Table of mean nearest-neighbour distance and surface energy for films with (110) faces

For 14 films with (110) faces I calculated the mean nearest-neighbour distance and surface energy with PET-OMAD-S, running the calculations in UPET. The results are in the table that follows.

```
crystal         crystal structure    film  mean nearest-neighbour distance (Å)  surface energy (J/m²)
Si3GeC2(110)               C222_1  13.7 Å                               1.9981                   1.46
TiPtGe(110)          half-Heusler   6.4 Å                               2.5022                   2.00
Al2PtIr(110)               P4/mmm   6.1 Å                               2.5834                   1.88
Ta2W2Mo3(110)                C2/m   8.7 Å                               2.6344                   3.38
MgCdO2(110)                P4/mmm   6.9 Å                               2.1693                   0.59
ZrTiSi2(110)               Pmn2_1   9.7 Å                               2.5072                   2.03
Al2CuRu(110)               P4/mmm   8.7 Å                               2.5269                   1.84
HfTi2CN2(110)              I4/mmm   6.6 Å                               2.0908                   1.43
InN(110)              zinc blende  10.6 Å                               2.1209                   1.45
TiAlAgRu(110)               F-43m   8.9 Å                               2.5703                   1.62
Y4HfN5(110)                  I4/m   5.3 Å                               2.2090                   1.75
Al2Cu(110)           antifluorite   8.1 Å                               2.4664                   1.42
AlGaInAs3(110)             C222_1   5.5 Å                               2.4673                   0.89
BeSe(110)             zinc blende   3.6 Å                               2.1284                   0.50
```

I find the largest mean nearest-neighbour distance for Ta2W2Mo3(110), 2.6344 Å, and the smallest for Si3GeC2(110), 1.9981 Å. As a tendency, the surface energy and the mean nearest-neighbour distance rise together in this table. The tendency does not hold for Si3GeC2(110) and MgCdO2(110). The surface energy of Si3GeC2(110) is 1.46 J/m² and that of MgCdO2(110) is 0.59 J/m², but the mean nearest-neighbour distance of Si3GeC2(110), 1.9981 Å, is smaller than the 2.1693 Å of MgCdO2(110).